We compute the density of states near the Fermi level and Fermi velocity of 9 crystals of three elements with rev-vdW-DF2, using Quantum ESPRESSO 7.5, and collect the results in the table. Before these calculations, we relax the crystal structures with PBE. The formula alone fixes the mean atomic mass, so the calculations do not affect it.

```
crystal  structure  mean atomic mass (u)  DOS within 0.2 eV of the Fermi level (states/eV per atom)  mean Fermi velocity (×10⁵ m/s)
NiPtRu2       P2/m                113.98                                                        1.5                            3.04
Hf2CN       P4/mmm                 95.75                                                        0.2                            8.93
In2SbP        R-3m                 95.59                                                        0.5                            7.78
NbWC2         R-3m                 75.19                                                        0.4                            6.84
TaNbC2        R-3m                 74.47                                                        0.4                            7.29
Ga2SbP        R-3m                 73.05                                                        0.4                            9.07
Nb2AsP        Imm2                 72.93                                                        0.2                            3.27
Al2SbP        R-3m                 51.67                                                        0.4                            8.49
Ti2CN       P4/mmm                 30.44                                                        0.3                            5.90
```

In this table, the Fermi velocity and the density of states near the Fermi level show no clear relation.